## The minimum direct gap, electron affinity and ionisation energy of sheets that contain sulfur

Calculations with LDA, performed in CP2K 2026.2, provide the minimum direct gap, electron affinity and ionisation energy of 16 sheets that contain sulfur, which are shown in the table. The atomic positions and cell shapes were optimized in advance with another method, PBE+D3(BJ).

```json
[
  {"crystal": "Sb4Te3S3", "form": "2 layers", "minimum direct gap (eV)": 0.320, "electron affinity (eV)": 4.838, "ionisation energy (eV)": 5.1},
  {"crystal": "BiSbTe2S", "form": "2 layers", "minimum direct gap (eV)": 0.565, "electron affinity (eV)": 4.665, "ionisation energy (eV)": 5.2},
  {"crystal": "Sc2Sb2Te3S3", "form": "2 layers", "minimum direct gap (eV)": 0.995, "electron affinity (eV)": 4.517, "ionisation energy (eV)": 5.2},
  {"crystal": "ZnGa2S4", "form": "single layer", "minimum direct gap (eV)": 1.055, "electron affinity (eV)": 4.338, "ionisation energy (eV)": 5.3},
  {"crystal": "Bi2Sb2Te3S3", "form": "single layer", "minimum direct gap (eV)": 0.958, "electron affinity (eV)": 4.782, "ionisation energy (eV)": 5.4},
  {"crystal": "As2S3", "form": "2 layers", "minimum direct gap (eV)": 1.876, "electron affinity (eV)": 3.633, "ionisation energy (eV)": 5.4},
  {"crystal": "Ga2In2TeS3", "form": "single layer", "minimum direct gap (eV)": 1.003, "electron affinity (eV)": 4.587, "ionisation energy (eV)": 5.6},
  {"crystal": "Mo2SeS3", "form": "2 layers", "minimum direct gap (eV)": 1.487, "electron affinity (eV)": 4.552, "ionisation energy (eV)": 5.7},
  {"crystal": "InS", "form": "5 layers", "minimum direct gap (eV)": 1.223, "electron affinity (eV)": 4.521, "ionisation energy (eV)": 5.7},
  {"crystal": "Ga3SeS2", "form": "2 layers", "minimum direct gap (eV)": 1.539, "electron affinity (eV)": 4.291, "ionisation energy (eV)": 5.8},
  {"crystal": "GaS", "form": "2 layers", "minimum direct gap (eV)": 1.737, "electron affinity (eV)": 4.270, "ionisation energy (eV)": 6.0},
  {"crystal": "MoS2", "form": "single layer", "minimum direct gap (eV)": 1.820, "electron affinity (eV)": 4.219, "ionisation energy (eV)": 6.0},
  {"crystal": "ZrSn2S6", "form": "2 layers", "minimum direct gap (eV)": 1.051, "electron affinity (eV)": 6.028, "ionisation energy (eV)": 6.7},
  {"crystal": "SiSn3S8", "form": "2 layers", "minimum direct gap (eV)": 1.061, "electron affinity (eV)": 5.686, "ionisation energy (eV)": 6.7},
  {"crystal": "SnS2", "form": "single layer", "minimum direct gap (eV)": 1.738, "electron affinity (eV)": 5.512, "ionisation energy (eV)": 6.9},
  {"crystal": "AgSO3F", "form": "single layer", "minimum direct gap (eV)": 2.134, "electron affinity (eV)": 4.925, "ionisation energy (eV)": 7.1}
]
```

Of all the entries, Sb4Te3S3 shows the smallest minimum direct gap and AgSO3F the largest, with values of 0.320 eV and 2.134 eV respectively. In general, the ionisation energy is higher where the minimum direct gap is larger, with some exceptions. The comparison of As2S3 with ZrSn2S6 runs against this pattern. Although As2S3 has a larger minimum direct gap (1.876 eV versus 1.051 eV), its ionisation energy of 5.4 eV is lower than that of ZrSn2S6 (6.7 eV). Grouping the table shows a difference in minimum direct gap: a mean of 0.710 eV for the 4 crystals that contain antimony, and 1.477 eV for the rest. Although ZnGa2S4 and ZrSn2S6 are almost equal in minimum direct gap, at 1.055 eV and 1.051 eV, their ionisation energy differs markedly: 5.3 eV against 6.7 eV.